Recorded below are the bulk modulus and lattice parameter a of 8 crystals of space group I-42m that contain selenium. Every value was calculated with r2SCAN using the unnamed code.

```
crystal	bulk modulus (GPa)	a (Å)
ZnCu2GeSe4	68	5.58
Cu2HgSiSe4	67	5.75
Zn4TeSe2S	64	5.71
Al4GeSb2Se	58	5.96
Ga4GeSb2Se	55	5.95
Mg2GaAgSe4	53	6.01
In4GeSb2Se	45	6.37
Li2HgSiSe4	38	5.77
```

On the whole, the lattice parameter a is smaller where the bulk modulus is higher. Al4GeSb2Se and Li2HgSiSe4 do not fit the pattern. With 58 GPa, Al4GeSb2Se has a higher bulk modulus than Li2HgSiSe4 with 38 GPa, yet the lattice parameter a of Al4GeSb2Se (5.96 Å) is larger than that of Li2HgSiSe4 (5.77 Å). For the 3 crystals that contain antimony, the mean lattice parameter a comes to 6.09 Å. The remaining crystals average 5.76 Å.